### Crystals of space group Fm-3m that contain antimony, shear modulus, volume per atom and bulk modulus

For 8 crystals of space group Fm-3m that contain antimony I ran SevenNet-0 calculations in SevenNet to get the shear modulus, volume per atom and bulk modulus. The values are in the table. The mean atomic mass is not a result of the calculations. It follows from the formula.

```
crystal	shear modulus (GPa)	volume per atom (Å³)	bulk modulus (GPa)	mean atomic mass (u)
KSbF6	1.18	23.72	7	34
Li3Sb	14.97	17.52	39	36
CsRbSb2O6	86.94	14.20	116	56
ScPb2SbO6	74.13	13.71	146	68
K2TaSbO6	105.87	13.03	151	48
K2NbSbO6	101.66	13.22	152	39
CaSb2O6	101.76	13.60	163	42
Na2NbSbO6	95.95	12.68	168	36
```

The volume per atom and the bulk modulus tend to move in opposite directions in this table, although a few rows break the pattern. I note CaSb2O6 as an exception. Against K2TaSbO6, it has the larger volume per atom (13.60 Å³ against 13.03 Å³), while its bulk modulus is higher (163 GPa against 151 GPa). KSbF6 has the largest volume per atom in the table (23.72 Å³), and Na2NbSbO6 has the smallest volume per atom (12.68 Å³).

These calculations don't tell me whether all of these crystals can actually be made. Some exist only on paper.